### Crystals of two elements and their calculated density and shear modulus

Listed below are the density and shear modulus of 9 crystals of two elements. The numbers come from calculations with PBEsol as the method and Quantum ESPRESSO as the code.

<table>
<tr><th>crystal</th><th>structure</th><th>density (g/cm³)</th><th>shear modulus (GPa)</th></tr>
<tr><td>B2Te5</td><td>I4/m</td><td>6.156</td><td>25</td></tr>
<tr><td>HfIr3</td><td>Cu3Au type</td><td>20.799</td><td>170</td></tr>
<tr><td>CdCl2</td><td>Pnnm</td><td>4.157</td><td>14</td></tr>
<tr><td>SnC</td><td>zinc blende</td><td>6.812</td><td>88</td></tr>
<tr><td>Cr3W</td><td>Fm-3m</td><td>11.417</td><td>130</td></tr>
<tr><td>TaN</td><td>NiAs type</td><td>15.280</td><td>229</td></tr>
<tr><td>BaAl4</td><td>Fmmm</td><td>3.558</td><td>32</td></tr>
<tr><td>RbI</td><td>rock salt</td><td>3.638</td><td>5</td></tr>
<tr><td>IrW</td><td>Pmma</td><td>21.233</td><td>205</td></tr>
</table>

Crystals with a higher shear modulus tend to have a higher density as well. Compare BaAl4 with CdCl2: although BaAl4 has the higher shear modulus, 32 GPa as opposed to 14 GPa, its density (3.558 g/cm³) is lower than that of CdCl2 (4.157 g/cm³).